# Table: minimum direct gap, ionisation energy and electron affinity of films with (0001) faces

Here are minimum direct gap, ionisation energy and electron affinity for 13 films with (0001) faces. None of these are measured. They were calculated with r2SCAN in VASP. The atomic positions and cells were first relaxed with PBEsol.

```
crystal	crystal structure	film	minimum direct gap (eV)	ionisation energy (eV)	electron affinity (eV)
CO2(0001)	P3_121	6.1 Å	5.929	9.666	3.9
GeO2(0001)	P3_221	7.6 Å	3.403	8.647	5.3
SiO2(0001)	P3_121	5.4 Å	4.247	8.617	4.5
Al2O3(0001)	P3_121	5.5 Å	4.257	7.176	3.0
Ge3N4(0001)	P6_3/m	6.2 Å	1.509	6.512	5.0
Ge15As2N18(0001)	–	8 Å, As at the surface	1.303	5.827	4.6
Te(0001)	P3_221	11.9 Å	0.586	5.350	5.0
Sn(0001)	P6_3/mmc	11.4 Å, H-capped	0.176	4.585	4.4
Al5InO9(0001)	–	13 Å, In at the surface	2.463	4.560	2.1
Ge(0001)	P6_3/mmc	13.2 Å, H-capped	0.533	4.492	4.0
CaPb2Sb2(0001)	–	8 Å, Pb at the surface	0.196	3.219	3.1
Ba9GaIn2N9(0001)	–	8 Å, In at the surface	1.090	3.096	2.2
Na3P(0001)	P6_3/mmc	8.8 Å	0.912	2.691	1.8
```

The minimum direct gap ranges from 0.176 eV for Sn(0001) to 5.929 eV for CO2(0001). Sort the crystals by ionisation energy. The minimum direct gap then mostly rises along the list. So a higher ionisation energy tends to go with a larger minimum direct gap. Compare Sn(0001) with Ba9GaIn2N9(0001). Sn(0001) has the higher ionisation energy: 4.585 eV against 3.096 eV. Its minimum direct gap is smaller, though: 0.176 eV against 1.090 eV. A further exception is GeO2(0001) compared with Al2O3(0001). GeO2(0001) has a higher ionisation energy (8.647 eV vs. 7.176 eV), but its minimum direct gap is smaller (3.403 eV vs. 4.257 eV). The mean minimum direct gap is 4.060 eV for the 5 crystals that contain oxygen, and 0.788 eV for the others.